Calculated density of states near the Fermi level and change in volume per atom of point defects in crystals that contain selenium

Calculations with rVV10 in the unnamed plane-wave code supply the density of states near the Fermi level and change in volume per atom of the 12 point defects in crystals that contain selenium gathered in the following table.

```
crystal    crystal structure                      defect  DOS within 0.4 eV of the Fermi level (states/eV per atom)  change in volume (%)
TaSe2                  P-6m2  As-doped, cell of 36 atoms                                                      0.695                  -0.7
VSe2               CdI2 type   P-doped, cell of 27 atoms                                                      0.679                  -1.0
NbWSe4                 P-6m2                     6.25% P                                                      0.513                  -0.7
Bi3Se4                  R-3m   I-doped, cell of 28 atoms                                                      0.466                   2.2
Hf3WSe8                 Pmm2  As-doped, cell of 24 atoms                                                      0.447                  -0.4
NbWSe3S                 Pmm2  Ta-doped, cell of 24 atoms                                                      0.435                   0.0
VWTe2Se2               P-6m2  As-doped, cell of 24 atoms                                                      0.423                  -1.7
ZrSe3                 P2_1/m                    16.7% Bi                                                      0.396                   4.1
Hf2TeSeS2               P3m1   I-doped, cell of 24 atoms                                                      0.320                  -0.2
Pt5Te2Se8               C2/m  Sb-doped, cell of 30 atoms                                                      0.311                   0.8
Sb8Se3                  R-3m  Te-doped, cell of 33 atoms                                                      0.181                   1.1
Ge3Sb2Se6                R3m                    16.7% Si                                                      0.148                  -1.4
```

At the top of the range in change in volume per atom stands ZrSe3 with 16.7% Bi with 4.1 %, while As-doped VWTe2Se2, with -1.7 %, sits at the bottom. Judging from this table, the change in volume per atom says little about the density of states near the Fermi level.